Computed density and formation energy for crystals of space group R3m that contain sulfur

Here you'll find 18 crystals of space group R3m that contain sulfur. For each, the density and formation energy were calculated with PBE in CP2K 2026.2.

| crystal | density (g/cm³) | formation energy (eV/atom) |
|---|---|---|
| Ga2CS | 4.56 | -0.081 |
| Hg5Se2S3 | 7.27 | -0.181 |
| InAuTeS | 6.61 | -0.262 |
| CdHg4S5 | 6.61 | -0.273 |
| AlAuTeS | 5.93 | -0.408 |
| CdSnSeS | 5.79 | -0.435 |
| SnPbSeS | 6.53 | -0.475 |
| NaSbSeS | 4.25 | -0.632 |
| Zn3Cd2TeS4 | 4.61 | -0.658 |
| MgHgS2 | 4.73 | -0.759 |
| ScAuTeS | 6.04 | -0.814 |
| Li3NbTe3S | 3.24 | -0.864 |
| LiGaS2 | 3.18 | -0.881 |
| KNbS3 | 3.10 | -1.016 |
| Li3NbTeS3 | 2.32 | -1.074 |
| KScTeS | 3.64 | -1.528 |
| KYTeS | 3.88 | -1.667 |
| KLaTeS | 4.08 | -1.698 |

In most cases, the crystals with a higher density also show a higher formation energy. Not every pair fits. The density of SnPbSeS is higher than that of Ga2CS (6.53 g/cm³ against 4.56 g/cm³), and still the formation energy of SnPbSeS is lower (-0.475 eV/atom against -0.081 eV/atom).

Some of these crystals exist only on paper, and calculations of this kind can't say whether all of them can be made.